The table lists the change in volume per atom and distance to the site's neighbours of 10 point defects in crystals that contain antimony, calculated with PBEsol in VASP.

| crystal | crystal structure | defect | change in volume (%) | mean distance to neighbours (Å) |
|---|---|---|---|---|
| Mg3Sb2 | P-3m1 | Li-doped, cell of 30 atoms | -0.79 | 2.991 |
| YSb | rock salt | Si-doped, cell of 32 atoms | -1.08 | 2.940 |
| In3SbP2 | P3m1 | Te-doped, cell of 24 atoms | 1.02 | 2.874 |
| GaSb | zinc blende | 25% Cd | 3.56 | 2.739 |
| In4SbAs3 | P-43m | 12.5% Cd | -0.61 | 2.656 |
| AlSb | wurtzite | Si-doped, cell of 36 atoms | -0.31 | 2.645 |
| NaMnSb | P4/nmm | Ni-doped, cell of 24 atoms | -2.19 | 2.591 |
| AlGa2InSb3P | Pm | Zn-doped, cell of 32 atoms | -0.78 | 2.558 |
| Cs3Sb2Cl9 | P321 | S-doped, cell of 28 atoms | -1.91 | 2.529 |
| In4Sb3N | P-4m2 | 6.25% Cd | -0.36 | 2.436 |

The distance to the site's neighbours and the change in volume per atom vary here without an evident connection.